I ran TASK calculations in VASP for 7 crystals that contain cobalt, and the table gives their net spin moments per atom. The crystal structures used here had been relaxed beforehand with PBEsol. The mean atomic mass column is derived from the formulas, not from the calculations.

| crystal | structure | net moment per atom (μB) | mean atomic mass (u) |
|---|---|---|---|
| CoPt2 | I4/mmm | 0.98 | 149.70 |
| CoNiPt4 | P4/mmm | 0.78 | 149.66 |
| FeCo5 | P-62m | 1.92 | 58.42 |
| FeCo | Amm2 | 2.19 | 57.39 |
| MnAlCo2 | Heusler | 1.27 | 49.95 |
| Mn2AlCo | F-43m | 2.00 | 48.95 |
| Al3Co4Ge | Pmmm | 0.21 | 48.66 |

The mean atomic mass does not follow the net spin moment per atom in any clear way here. The largest net spin moment per atom in the table belongs to FeCo (2.19 μB), the smallest to Al3Co4Ge (0.21 μB).